Here you will find 6 films with (10-10) faces together with their surface energy, mean nearest-neighbour distance and band gap. Every value comes from an r2SCAN+D4 calculation run in the unnamed code.

| crystal | crystal structure | film | surface energy (J/m²) | mean nearest-neighbour distance (Å) | band gap (eV) |
|---|---|---|---|---|---|
| GaCuO2(10-10) | R-3m | 6.0 Å | 2.04 | 1.827 | 0.0 |
| LaCuO2(10-10) | R-3m | 7.8 Å | 1.80 | 1.894 | 0.0 |
| AlP(10-10) | wurtzite | 16.7 Å | 1.03 | 2.333 | 2.1 |
| CdS(10-10) | wurtzite | 14.3 Å | 0.52 | 2.493 | 1.8 |
| In2S3(10-10) | R-3c | 7.6 Å | 0.45 | 2.474 | 2.0 |
| CdTe(10-10) | wurtzite | 12.1 Å | 0.31 | 2.781 | 1.7 |

On the whole, surface energy and mean nearest-neighbour distance move in opposite directions here: a higher surface energy usually comes with a smaller mean nearest-neighbour distance. One exception is CdS(10-10). Its surface energy is higher than that of In2S3(10-10) (0.52 J/m² against 0.45 J/m²), yet its mean nearest-neighbour distance is larger (2.493 Å against 2.474 Å). At the upper end of the mean nearest-neighbour distance range is CdTe(10-10), with 2.781 Å. At the lower end is GaCuO2(10-10), with 1.827 Å.